Surface energy, work function and density of states near the Fermi level for a set of films that contain silicon

Below are the surface energy, work function and density of states near the Fermi level of 10 films that contain silicon. They come from LDA calculations in CP2K 2026.2.

| crystal | crystal structure | film | surface energy (J/m²) | work function (eV) | DOS within 0.2 eV of the Fermi level (states/eV per atom) |
|---|---|---|---|---|---|
| LaNi2Si(11-20) | R-3m | 6.0 Å | 1.784 | 3.85 | 0.997 |
| TiSiGe(001) | C2/c | 8.7 Å | 2.059 | 3.90 | 0.742 |
| TiCoNi2Si2(010) | Pmc2_1 | 13.7 Å | 2.735 | 4.20 | 0.830 |
| ZrTiSi2Ge2(110) | F222 | 6.5 Å | 2.001 | 4.46 | 0.505 |
| TiNiSi2(100) | Pmn2_1 | 7.6 Å | 1.780 | 4.47 | 0.437 |
| Ni2SiGe(010) | P2_1/m | 10.1 Å | 2.090 | 4.79 | 0.366 |
| Co3Ni2Si10(100) | C2/m | 10.8 Å | 2.248 | 5.06 | 0.369 |
| Co2NiSi6(10-10) | P-3m1 | 9.7 Å | 2.276 | 5.09 | 0.426 |
| CoSi2(110) | fluorite | 9.4 Å | 2.112 | 5.11 | 0.554 |
| CoNiSi4(110) | I4_1/amd | 7.6 Å | 1.908 | 5.18 | 0.371 |

A trend links the two properties. When the density of states near the Fermi level is higher, the work function is usually smaller. CoSi2(110) and Ni2SiGe(010) go against this trend. The density of states near the Fermi level of CoSi2(110) is higher (0.554 states/eV per atom against 0.366 states/eV per atom). Yet its work function is larger: 5.11 eV against 4.79 eV. For density of states near the Fermi level, LaNi2Si(11-20) stands at the top with 0.997 states/eV per atom. Ni2SiGe(010) stands at the bottom with 0.366 states/eV per atom.